### Table of distance to the site's neighbours, change in volume per atom and substitution energy for point defects in crystals that contain selenium

The table below lists the distance to the site's neighbours, change in volume per atom and substitution energy of 11 point defects in crystals that contain selenium, all calculated with PET-OMat-S+D3(BJ) in UPET.

```
crystal     crystal structure                                                                defect  mean distance to neighbours (Å)  change in volume (%)  substitution energy (eV)
ZrHf2SeS5                P3m1                                            Sb-doped, cell of 36 atoms                           2.9380                  0.02                     2.459
Ga2SeS                   P3m1                                            Si-doped, cell of 32 atoms                           2.2753                 −0.11                     1.065
Hf2TiSe3S3               P3m1                                            Cl-doped, cell of 36 atoms                           2.5960                 −0.02                    −1.091
In2SeS                  P-6m2                                            Bi-doped, cell of 32 atoms                           2.8830                  1.89                     2.085
MoSe2                P6_3/mmc                                            Pd-doped, cell of 24 atoms                           2.6019                  0.60                     3.117
WMo3Se4S4                P3m1                                            Ta-doped, cell of 36 atoms                           2.5528                  0.39                    −0.207
GeSn3Se8                P-3m1                                            Bi-doped, cell of 36 atoms                           2.8636                  0.17                     0.807
Mo2SeS3                  C2/m                                            Fe-doped, cell of 24 atoms                           2.3533                 −1.33                     2.209
ZnHgSeS                  Pmm2                                             P-doped, cell of 32 atoms                           2.3720                 −0.78                     1.236
GaInSe2                  P3m1                                            Zn-doped, cell of 32 atoms                           2.5242                 −0.40                     0.426
GaIn3Se3S                P3m1  Sn-doped, −1.6% biaxial strain in the (0001) plane, cell of 32 atoms                           2.6975                  0.50                     0.835
```

Sorted from the largest distance to the site's neighbours to the smallest distance to the site's neighbours, the list starts with Sb-doped ZrHf2SeS5 at 2.9380 Å and ends with Si-doped Ga2SeS at 2.2753 Å. The distance to the site's neighbours and the change in volume per atom broadly move together here. Where the distance to the site's neighbours is larger, the change in volume per atom is mostly larger too. Compare Sb-doped ZrHf2SeS5 with Pd-doped MoSe2. Although Sb-doped ZrHf2SeS5 has a larger distance to the site's neighbours (2.9380 Å versus 2.6019 Å), its change in volume per atom is smaller (0.02 % versus 0.60 %). For Bi-doped In2SeS the distance to the site's neighbours is 2.8830 Å, for Bi-doped GeSn3Se8 it is 2.8636 Å, almost the same. Their change in volume per atom, on the other hand, is 1.89 % and 0.17 %.

The defect energies are for neutral defects, with atoms exchanged with the pure elements.